## Table of mean nearest-neighbour distance and band gap for films that contain oxygen

Listed here are the mean nearest-neighbour distance and band gap of 18 films that contain oxygen. All values were obtained from PBE calculations run in SIESTA.

```
crystal       crystal structure                     film  mean nearest-neighbour distance (Å)  band gap (eV)
In2O3(0001)                R-3c                    7.4 Å                                 2.11            1.6
ZrTiO4(100)                Pmma                    3.9 Å                                 1.91            2.8
NiO(110)                      –   9 Å, Ni at the surface                                 1.98            0.0
Ti2O(10-11)                   –  11 Å, Ti at the surface                                 2.10            0.0
TiO2(001)              P4_2/mnm                    4.4 Å                                 1.88            1.3
SiO2(0001)               P3_121                   12.7 Å                                 1.62            3.7
GeO2(100)              P4_12_12                   10.0 Å                                 1.79            2.8
IrO2(001)                rutile                    9.5 Å                                 1.94            0.0
Ba2SnO4(001)             I4/mmm                    6.6 Å                                 2.32            2.4
VO2(100)               P4_2/mnm                   11.3 Å                                 1.86            0.0
Si4SeO7(110)                  –  12 Å, Se at the surface                                 1.82            0.0
RhO2(001)                rutile                    4.6 Å                                 1.90            0.0
La2BiO2(101)             I4/mmm                   11.6 Å                                 2.55            0.0
ZnO(10-10)             wurtzite                   11.4 Å                                 1.95            1.2
MgZn2O3(001)               Immm                   13.5 Å                                 2.11            0.8
NaLuO2(001)            I4_1/amd                    7.5 Å                                 2.22            3.1
Bi2SO2(101)              I4/mmm                    7.4 Å                                 2.35            1.8
LiO2(001)                  Pnnm                    6.6 Å                                 1.58            0.0
```

When mean nearest-neighbour distance is compared with band gap, no clear pattern is found for these crystals.